Below are calculated values of the gap between filled and empty levels and maximum shift of a host atom for 14 point defects in crystals that contain tellurium, obtained with PBE in VASP 6.6.1.

```
crystal      crystal structure                                                       defect  gap between filled and empty levels (eV)  max. shift of a host atom (Å)
CrSiTe3                      –                   Cr-on-Si antisite, sheet, cell of 30 atoms                                       0.3                           0.49
MgZn3Te4                 P-43m                                 Mg vacancy, cell of 31 atoms                                       0.0                           0.24
GeSb2Te4                     –            Sb vacancy (site 1 of 2), sheet, cell of 27 atoms                                       0.0                           0.51
Sc2GeTe4                 I-4m2                   Sc vacancy (site 1 of 2), cell of 34 atoms                                       0.0                           0.10
CdHg2Te2Se                P3m1  Se-on-Te antisite (next to 1 Cd and 3 Hg), cell of 24 atoms                                       0.0                           0.15
SrTe                 rock salt                                 Te vacancy, cell of 31 atoms                                       0.2                           0.05
Bi2Te2S                      –                   Te-on-Bi antisite, sheet, cell of 35 atoms                                       0.0                           0.08
Sb4Te5Se                    Cm            Se-on-Sb antisite (site 1 of 4), cell of 30 atoms                                       0.0                           0.34
Mg4TeSeS2                 Cmmm                                 Se vacancy, cell of 31 atoms                                       0.6                           0.14
Mg3CdTe4                 P-43m                          Cd-on-Mg antisite, cell of 32 atoms                                       1.7                           0.05
NaBiTeSe                   R3m                          Bi-on-Te antisite, cell of 28 atoms                                       0.0                           0.15
HgCdTe2                    R3m                          Cd-on-Hg antisite, cell of 28 atoms                                       0.0                           0.01
Mg2Zn2HgTe5                R3m                            Mg interstitial, cell of 31 atoms                                       0.4                           1.95
Mg3MnTe4                 P-4m2                  Te vacancy (next to 4 Mg), cell of 31 atoms                                       1.2                           0.65
```

The largest maximum shift of a host atom in the table belongs to the Mg interstitial in Mg2Zn2HgTe5, at 1.95 Å, while the Cd-on-Hg antisite in HgCdTe2 has the smallest, at 0.01 Å. Across this set, knowing the gap between filled and empty levels of a crystal says little about its maximum shift of a host atom. For the 3 crystals that contain mercury, the mean maximum shift of a host atom comes to 0.70 Å, and for the rest it comes to 0.25 Å.